Crystals of space group I4/mmm compared by band gaps

Below are HSEsol values of band gaps for 9 crystals of space group I4/mmm, obtained with VASP. The calculations use structures previously relaxed with PBEsol. The column of mean atomic mass follows directly from each formula.

```
crystal   band gap (eV)  mean atomic mass (u)
La2Bi              0.00                   162
SnPb4Se5           0.30                   134
K2PdH4             3.86                    27
Li3ICl2            5.55                    36
Na2PdH4            3.37                    22
Sn5Te3S2           0.00                   104
Bi2SeO2            1.08                   106
Pb5Te3S2           0.57                   148
Ca2ZnN2            1.56                    35
```

Mean atomic mass and band gap tend to move in opposite directions across the table. The trend does not hold for Pb5Te3S2 and Sn5Te3S2: with a higher mean atomic mass (148 u against 104 u), Pb5Te3S2 has a larger band gap (0.57 eV against 0.00 eV).